Values of band gap, volume per atom and effective hole mass for crystals of space group P4mm that contain oxygen

This table lists the band gap, volume per atom and effective hole mass of 16 crystals of space group P4mm that contain oxygen, calculated with PBEsol in VASP. The mean atomic mass column comes straight from the chemical formula, not from the calculations.

```
crystal,band gap (eV),mean atomic mass (u),volume per atom (Å³),hole mass (mₑ)
CaTiPb2O6,0.58,60,13.99,0.70
Sr2TiPbO6,0.78,53,14.06,1.44
TiSnO3,0.88,43,12.93,0.46
TiGe2SnO6,1.07,41,12.85,0.74
Ta3NbO10,1.25,57,18.85,1.52
Ti2GePbO6,1.28,47,12.94,0.65
ZrHfSn2O6,1.29,60,14.05,0.50
HfGeO3,1.41,60,13.45,0.73
TiGeO3,1.50,34,12.35,0.60
CaNbNO2,1.54,36,13.37,0.62
BaSrTi2O6,1.78,42,12.29,1.15
SrCaTi2O6,1.80,32,11.66,1.34
PbZrO3,2.12,69,14.42,0.56
Hf2SnPb3O9,2.33,83,13.92,0.72
CaZr3Pb2O9,2.54,58,14.29,0.83
TaNbP2O10,3.07,35,12.06,1.89
```

- The largest band gap in the table belongs to TaNbP2O10, at 3.07 eV, and the smallest band gap belongs to CaTiPb2O6, at 0.58 eV.
- Knowing the effective hole mass of a crystal here doesn't tell you much about its band gap.
- The 8 crystals that contain titanium have a mean band gap of 1.21 eV, the others one of 1.94 eV.